### Density of states near the Fermi level and work function of films with (100) faces that contain niobium

For 15 films with (100) faces that contain niobium, the density of states near the Fermi level and work function were calculated with PBE using SIESTA, and the results are given below. The crystal structures were relaxed beforehand with PBEsol.

| crystal | crystal structure | film | DOS within 0.2 eV of the Fermi level (states/eV per atom) | work function (eV) |
|---|---|---|---|---|
| NbGa3(100) | I4/mmm | 9.4 Å | 0.471 | 4.22 |
| Ti5NbN6(100) | C2/m | 9.0 Å | 0.435 | 2.91 |
| TiNbSi2Ge2(100) | C2 | 8.5 Å | 0.591 | 4.10 |
| Nb4CN2(100) | I-4m2 | 4.4 Å | 0.588 | 3.00 |
| Nb2Al3W3(100) | – | 8 Å, W at the surface | 0.744 | 4.48 |
| TaNbAsP(100) | Imm2 | 8.4 Å | 0.617 | 4.51 |
| TiNbO4(100) | I-4m2 | 3.9 Å | 0.375 | 3.79 |
| NbVO4(100) | I-4m2 | 7.7 Å | 0.489 | 4.37 |
| TaNb(100) | Cmmm | 6.5 Å | 1.433 | 3.03 |
| NbSiAs(100) | P4/nmm | 5.2 Å | 0.781 | 4.36 |
| NbWMo(100) | Fmm2 | 4.8 Å | 1.407 | 3.45 |
| Ta2NbC3(100) | C2/m | 13.3 Å | 0.265 | 3.36 |
| TaNbN2(100) | Imm2 | 8.8 Å | 0.478 | 3.82 |
| Nb2Al3Ga3(100) | – | 8 Å, Ga at the surface | 0.651 | 4.13 |
| TaNb3N4(100) | Imm2 | 5.9 Å | 0.674 | 3.49 |

The largest work function in the table belongs to TaNbAsP(100), at 4.51 eV, and the smallest to Ti5NbN6(100), at 2.91 eV. Sorting the crystals by work function reveals no clear pattern in the density of states near the Fermi level. Averaged over the 4 crystals that contain nitrogen, the work function is 3.31 eV. For the rest it is 3.98 eV.